### Computed volume per atom, density and formation energy for crystals of space group F-43m that contain cobalt

Below are 8 crystals of space group F-43m that contain cobalt, each with its volume per atom, density and formation energy as calculated with PBEsol in SIESTA.

\begin{tabular}{lrrr}
\hline
crystal & volume per atom (Å³) & density (g/cm³) & formation energy (eV/atom) \\
\hline
Ti4FeCoO8 & 10.5 & 4.88 & -2.5598 \\
Co4NiPdS8 & 14.6 & 5.33 & -0.5503 \\
TiAlFeCo & 11.9 & 6.63 & -0.6038 \\
TiInFeCo & 13.4 & 8.59 & -0.1646 \\
ZnCoRuSi & 11.8 & 8.91 & -0.3801 \\
ZrInFeCo & 14.8 & 9.03 & -0.1535 \\
ZnCoRuGe & 12.5 & 9.92 & -0.1533 \\
HfInFeCo & 14.5 & 11.66 & -0.1759 \\
\hline
\end{tabular}

The table shows a tendency for the formation energy to increase along with the density. HfInFeCo departs from this tendency: its density is higher than that of ZrInFeCo (11.66 g/cm³ against 9.03 g/cm³), yet its formation energy is lower (−0.1759 eV/atom against −0.1535 eV/atom). Of all entries, HfInFeCo reaches the highest density (11.66 g/cm³), while Ti4FeCoO8 shows the lowest (4.88 g/cm³). The 3 crystals that contain indium have a mean density of 9.76 g/cm³, the others a mean of 7.13 g/cm³. In the series TiInFeCo 8.59 g/cm³, ZrInFeCo 9.03 g/cm³, HfInFeCo 11.66 g/cm³, one element moves down its group from entry to entry, and the density increases every time.